Listed are 13 point defects in crystals that contain yttrium together with their substitution energy and distance to the site's neighbours. The numbers come from calculations with LDA, run in VASP 6.6.1.

```
crystal    crystal structure                      defect  substitution energy (eV)  mean distance to neighbours (Å)
YSc2N3                 P-3m1  Hf-doped, cell of 24 atoms                    −0.868                            2.217
YScAl2N4                P2/m  Zn-doped, cell of 32 atoms                     3.614                            2.225
YScN2                   P3m1  Zr-doped, cell of 36 atoms                    −0.866                            2.249
YSc2AlN4                P2/m  Ga-doped, cell of 32 atoms                     1.968                            2.252
YTaC2                   R-3m  Hf-doped, cell of 28 atoms                    −0.054                            2.280
BaY2O4                spinel  Cs-doped, cell of 56 atoms                     4.994                            2.613
LaY3Se4                Pm-3m  Zr-doped, cell of 32 atoms                     1.287                            2.740
La3YO6                  P3m1   F-doped, cell of 30 atoms                     0.931                            2.758
Y2Ni2SiTe                R3m  Hf-doped, cell of 24 atoms                     0.537                            2.797
La3YAs4               I4/mmm  Hf-doped, cell of 32 atoms                     1.398                            2.824
Y4P2S3                 P-6m2   I-doped, cell of 27 atoms                     1.984                            2.899
Y2Ti2SiGe               P4mm  Sn-doped, cell of 24 atoms                     0.641                            2.929
YAg2                  I4/mmm  La-doped, cell of 27 atoms                     0.650                            3.048
```

There is no clear trend linking the distance to the site's neighbours to the substitution energy in this set. Zn-doped YScAl2N4 and Zr-doped YScN2 are almost equal in distance to the site's neighbours, at 2.225 Å and 2.249 Å. In substitution energy they are clearly apart, at 3.614 eV and −0.866 eV. The defects are neutral, and their energies are for atoms exchanged with the pure elements.